**Computed lattice parameter a and lattice parameter b of crystals of space group Fmm2**

The following data cover 6 crystals of space group Fmm2. For each, the table gives the lattice parameter a and lattice parameter b, calculated with HSE06 in VASP 6.6.1.

```
crystal,a (Å),b (Å)
Na4PC4N3,7.81,11.179
Cu2HgSnSe2S2,8.08,8.144
Ga6Cu2AsP3Te4,8.10,8.097
Ga6Cu2As3PTe4,8.19,8.189
Na2HgSnTe2S2,8.37,8.980
GaAgHg2Se2S2,8.44,8.464
```

The lattice parameter a ranges from 7.81 Å for Na4PC4N3 to 8.44 Å for GaAgHg2Se2S2. Sorting the table by the lattice parameter a leaves the lattice parameter b without any clear pattern. Of the crystals listed, 3 contain sulfur. Their mean lattice parameter a is 8.30 Å, while that of the others is 8.03 Å.